This table holds calculated band gap on the k-point mesh and volume per atom for 9 crystals that contain vanadium. The calculations were done in VASP 6.6.1 at the PBE+U level. Gaps under 0.1 eV are given as zero.

```
crystal    structure  gap on the k-point mesh (eV)  volume per atom (Å³)
Sr3VZnO6          Cc                          1.83                  13.9
Mg2VF8         I-42m                          1.73                  10.7
Rb2Li3VO4       Ibam                          1.66                  14.6
BaSr2VO5      I4/mcm                          1.36                  16.2
Sr2CaV2O6       Imm2                          0.57                  13.9
VZnGeO4         Pnma                          0.20                  12.0
Ba2VCu2O5       Cmmm                          0.00                  15.8
KBa3V4O12       Pmmm                          0.00                  12.4
V2AsO5      I4_1/amd                          0.00                  12.8
```

No crystal in the table exceeds the volume per atom of BaSr2VO5, which is 16.2 Å³, and none falls below that of Mg2VF8, which is 10.7 Å³. Knowing the band gap on the k-point mesh of a crystal in this table tells little about its volume per atom. The 3 crystals that contain barium have a mean volume per atom of 14.8 Å³. For the others, the mean is 13.0 Å³.